The table lists the electron affinity and band gap of 6 films that contain bismuth, calculated with LDA in VASP. The structures used here come from an earlier relaxation with r2SCAN.

\begin{tabular}{lrrrr}
\hline
crystal & crystal structure & film & electron affinity (eV) & band gap (eV) \\
\hline
GaInBiAs(11-20) & R3m & 13.2 Å & 4.4 & 0.2 \\
Ge2BiSbTe5(010) & Cm & 12.1 Å & 4.3 & 0.6 \\
KBiS2(11-20) & R-3m & 6.1 Å & 3.7 & 0.8 \\
NbBiO4(110) & Cmc2\_1 & 11.3 Å & 4.2 & 2.5 \\
BiVO4(101) & I4\_1/a & 4.7 Å & 3.9 & 3.0 \\
BiPO4(001) & Cmcm & 14.4 Å & 3.8 & 3.7 \\
\hline
\end{tabular}

No crystal in the table exceeds the band gap of BiPO4(001), which is 3.7 eV, and none falls below that of GaInBiAs(11-20), which is 0.2 eV. Crystals with a larger electron affinity tend to have a smaller band gap.

BiVO4(101) and KBiS2(11-20) run against this tendency. Although the electron affinity of BiVO4(101) is larger, 3.9 eV as against 3.7 eV, its band gap (3.0 eV) is larger than that of KBiS2(11-20) (0.8 eV). Of the crystals in the table, 3 contain oxygen. Their mean band gap is 3.1 eV, against 0.5 eV for the remaining crystals.